## How films with (10-10) faces that contain antimony compare in mean nearest-neighbour distance and surface energy

Each of the 9 films with (10-10) faces that contain antimony in this table comes with its mean nearest-neighbour distance and surface energy, as calculated with PET-OMAD-S in UPET.

| crystal | crystal structure | film | mean nearest-neighbour distance (Å) | surface energy (J/m²) |
|---|---|---|---|---|
| GaSb(10-10) | wurtzite | 7.5 Å | 2.606 | 0.45 |
| AlSb(10-10) | wurtzite | 7.5 Å | 2.619 | 0.53 |
| PtSb2(10-10) | P-3m1 | 10.4 Å | 2.625 | 0.87 |
| In6Sb5P(10-10) | P-3m1 | 7.3 Å | 2.828 | 0.44 |
| NaSnSb(10-10) | P6_3mc | 3.7 Å | 2.864 | 0.44 |
| PtSb(10-10) | NiAs type | 11.0 Å | 2.715 | 0.67 |
| CuAuSb2(10-10) | P-3m1 | 14.9 Å | 2.653 | 0.54 |
| CaHgSb(10-10) | P-62m | 13.8 Å | 3.010 | 0.31 |
| LiSbTe2(10-10) | P-3m1 | 3.7 Å | 2.852 | 0.41 |

No crystal in the table exceeds the mean nearest-neighbour distance of CaHgSb(10-10), at 3.010 Å, and none falls below that of GaSb(10-10), at 2.606 Å. There is a clear tendency here for a larger mean nearest-neighbour distance to come with a lower surface energy. Compare PtSb(10-10) with GaSb(10-10). PtSb(10-10) has a larger mean nearest-neighbour distance, 2.715 Å against 2.606 Å, and still its surface energy, at 0.67 J/m², is higher than that of GaSb(10-10), at 0.45 J/m².